### Calculated Poisson's ratio, shear modulus, formation energy and volume per atom of crystals of space group R-3m

This page gives calculated Poisson's ratio, shear modulus, formation energy and volume per atom for 14 crystals of space group R-3m. The calculations were done in UPET at the PET-OMat-S+D3(BJ) level.

| crystal | Poisson's ratio | shear modulus (GPa) | formation energy (eV/atom) | volume per atom (Å³) |
|---|---|---|---|---|
| BP | 0.137 | 156 | −0.3718 | 11.46 |
| Sc2Se3 | 0.246 | 24 | −1.6715 | 23.45 |
| YInN2 | 0.250 | 98 | −0.9160 | 13.54 |
| InBi3S6 | 0.320 | 15 | −0.5144 | 24.63 |
| Sb4Te5Se | 0.270 | 19 | −0.1620 | 30.59 |
| GaP | 0.234 | 48 | −0.2707 | 20.32 |
| MgCl2 | 0.251 | 16 | −2.1545 | 22.05 |
| Ba2PI | 0.272 | 15 | −1.5691 | 39.63 |
| As2Te2Se | 0.276 | 24 | −0.0729 | 25.73 |
| Zn3CdCl8 | 0.302 | 11 | −1.3310 | 22.30 |
| Sc2AlInN4 | 0.252 | 120 | −1.2994 | 10.85 |
| MnBi2Te2Se2 | 0.283 | 18 | −0.2731 | 28.36 |
| Bi2TeS2 | 0.289 | 19 | −0.3288 | 28.02 |
| SiGe5N8 | 0.179 | 186 | −0.3206 | 9.70 |

In terms of Poisson's ratio, BP sits at the low end with 0.137 and InBi3S6 at the high end with 0.320. On the whole, the Poisson's ratio and the shear modulus move in opposite directions: a higher Poisson's ratio tends to come with a lower shear modulus. As2Te2Se and MgCl2 go the other way. Although the Poisson's ratio of As2Te2Se (0.276) is higher than that of MgCl2 (0.251), the shear modulus of As2Te2Se (24 GPa) is higher than that of MgCl2 (16 GPa). Sc2AlInN4 and Sc2Se3 also go against the trend: the Poisson's ratio of Sc2AlInN4 is higher (0.252 against 0.246), yet its shear modulus is higher (120 GPa against 24 GPa). For YInN2 and MgCl2 the Poisson's ratio is nearly the same (0.250 vs. 0.251), but the shear modulus differs noticeably (98 GPa vs. 16 GPa). Crystals that contain bismuth (3 of them) have a mean Poisson's ratio of 0.297, compared with 0.243 for the others.